Computed band gap, ionisation energy and electron affinity across films with (010) faces that contain selenium

The table lists the band gap, ionisation energy and electron affinity of 7 films with (010) faces that contain selenium, calculated with HSE06@PBE in GPAW 26.7.0. The crystal structures had been relaxed beforehand with a different method, PBEsol.

```
crystal         crystal structure    film  band gap (eV)  ionisation energy (eV)  electron affinity (eV)
NaLiY2Se4(010)               C2/m   6.1 Å          2.295                    4.96                     2.7
PdPtSe4(010)               P2_1/c   8.9 Å          0.869                    5.27                     4.4
Ag2Se(010)                   Cmcm  15.5 Å          1.618                    5.82                     4.2
Bi2Se3(010)                  Pnma   4.1 Å          1.732                    6.01                     4.3
GaAgSeS(010)                   Cc  12.3 Å          2.335                    6.48                     4.1
Zn3SeS2(010)                 Imm2  11.6 Å          3.096                    6.50                     3.4
BaSeO3(010)                P2_1/m   5.6 Å          5.822                    7.27                     1.5
```

On the whole, the electron affinity and the band gap move in opposite directions, with a larger electron affinity mostly matching a smaller band gap. A departure from this pattern appears for Bi2Se3(010) and Ag2Se(010). The electron affinity is larger for Bi2Se3(010) (4.3 eV) than for Ag2Se(010) (4.2 eV), yet the band gap is larger for Bi2Se3(010) (1.732 eV) than for Ag2Se(010) (1.618 eV).